Crystals that contain iodine: band gap and density

For this comparison I took 15 crystals that contain iodine and calculated their band gap and density with PBE, using Quantum ESPRESSO. With PBE, calculated band gaps usually come out smaller than the measured values.

```
crystal     structure  band gap (eV)  density (g/cm³)
MgHf2IN3       P4/mmm            0.0            8.543
AuI          wurtzite            0.0            7.759
CuI          wurtzite            1.1            5.662
InI         CsCl type            1.0            5.292
Cs2HfI6         Fm-3m            2.2            4.638
KTlI2           P-3m1            3.0            4.517
Cs2RbPb3I9      P-3m1            1.5            4.500
K2AlAuI6       P4/mmm            0.0            4.476
Cs2SnPbI6      P4/mmm            0.9            4.381
Cs4I3Br         Im-3m            3.8            4.216
Cs2IF            R-3m            3.6            4.098
Na3LiI4         Pm-3m            3.7            3.651
Li6I3N           I4/m            2.5            3.337
CsKI2           P-3m1            3.8            3.333
Na3IO           Pm-3m            2.0            3.321
```

The band gap and the density largely move against each other: the larger the one, the lower the other, as a rule. The rule does not hold for Cs4I3Br compared with Na3IO. Its band gap is larger (3.8 eV versus 2.0 eV), but its density is higher (4.216 g/cm³ versus 3.321 g/cm³). Likewise, CuI has a larger band gap than K2AlAuI6 (1.1 eV and 0.0 eV), while the density of CuI, 5.662 g/cm³, is higher than the 4.476 g/cm³ of K2AlAuI6.